Calculated density of states near the Fermi level, Fermi velocity and volume per atom of 13 crystals with the fcc structure are given below. Method: SCAN. Program: VASP 6.6.1.

| crystal | DOS within 0.2 eV of the Fermi level (states/eV per atom) | mean Fermi velocity (×10⁵ m/s) | volume per atom (Å³) |
|---|---|---|---|
| Au | 0.274 | 13.91 | 17.1 |
| Cu | 0.283 | 11.46 | 11.3 |
| In | 0.409 | 15.59 | 25.7 |
| Sb | 0.673 | 14.33 | 26.7 |
| Ta | 1.129 | 6.03 | 18.1 |
| W | 1.147 | 5.22 | 15.7 |
| Mo | 1.184 | 5.63 | 15.8 |
| Rh | 1.184 | 6.60 | 13.5 |
| Ni | 1.194 | 3.61 | 10.3 |
| Ca | 1.198 | 4.36 | 42.7 |
| Mn | 1.260 | 4.35 | 10.3 |
| Ti | 1.583 | 3.51 | 17.2 |
| Sc | 1.923 | 2.76 | 24.8 |

Sorting by volume per atom gives no clear pattern in Fermi velocity. Similar volume per atom, different Fermi velocity: Au (17.1 Å³, 13.91 ×10⁵ m/s) and Ti (17.2 Å³, 3.51 ×10⁵ m/s).